For 18 crystals that contain oxygen, the elastic constant C13, elastic constant C44 and bulk modulus were computed at the MACE-MPA-0 level with MACE 0.3.16. The table gives the results.

```
crystal     structure  C13 (GPa)  C44 (GPa)  bulk modulus (GPa)
ZrTiO4           R-3m      207.3     166.69               236.7
Ni2O3            R-3c      150.0      69.62               210.3
Zr2CO          P4/mmm      141.3      93.11               252.2
ScTaSi2O8       I-4m2      134.9      86.80               205.8
KBa2Ta3O9       P-3m1      119.4      97.52               166.8
Y2ScGaO6           R3      102.3      59.86               155.4
KLaCr2O6       P4/mmm      101.0      76.20               138.3
Y6MoO12           R-3       86.9      67.14               135.9
ZrNbPb2O6        P4mm       86.6      21.01               117.7
Sr2Hf3PbO9     P4/mmm       86.4      77.70               166.7
GaInFe2O6       P-3m1       85.0      70.08               143.9
LaSc2AlO6         R32       75.7      37.98               135.8
LaScIn2O6       P-6m2       65.2      27.19               122.3
AlGaIn2O4       P-6m2       35.1      35.37               131.3
Ti2SnPbO6        P4mm       34.9      25.95                67.8
BaZrSeO2       P4/mmm       29.8      28.29                90.0
Na2LiSbO4       P-6m2       27.3      33.17                60.9
CsRbCl2O6         R3m       13.5       8.43                13.6
```

The elastic constant C13 and the bulk modulus tend to move together. Where the elastic constant C13 is higher, the bulk modulus is mostly higher too. An exception appears between KLaCr2O6 (elastic constant C13 101.0 GPa, bulk modulus 138.3 GPa) and Sr2Hf3PbO9 (elastic constant C13 86.4 GPa, bulk modulus 166.7 GPa). The elastic constant C13 is higher for KLaCr2O6, but its bulk modulus is lower.